We calculated the electronic permittivity and density of 13 crystals that contain oxygen with PBEsol, using the unnamed code, and collected the results in the table below.

```
crystal	electronic relative permittivity	density (g/cm³)
CO2 (P2_1/c)	3.44	3.3
ZrHfSi2O8 (Cm)	3.85	5.4
MgGeO3 (Cmcm)	4.02	5.2
CdSiO3 (R-3)	4.20	6.0
MgSnO3 (Cmcm)	4.26	5.8
ZrHfO4 (I-4m2)	4.33	6.6
PbSb2O6 (P-31m)	4.56	6.9
Ba2ZrSnO6 (Fm-3m)	4.68	6.8
HfO2 (Pbcn)	4.79	9.6
In2CdSiO6 (R-3)	4.84	6.8
HfTiO4 (I-4m2)	5.42	6.4
Ba3Ti2SnO9 (Cmmm)	5.79	6.6
Hf3TiO8 (P-4m2)	5.98	9.2
```

For the density, the range runs from 3.3 g/cm³ for CO2 up to 9.6 g/cm³ for HfO2. As a rule of thumb for this table, the higher the electronic permittivity, the higher the density, although the trend is not strict. One exception is HfTiO4 compared with PbSb2O6: HfTiO4 has the higher electronic permittivity of the two (5.42 against 4.56), yet its density is lower (6.4 g/cm³ against 6.9 g/cm³).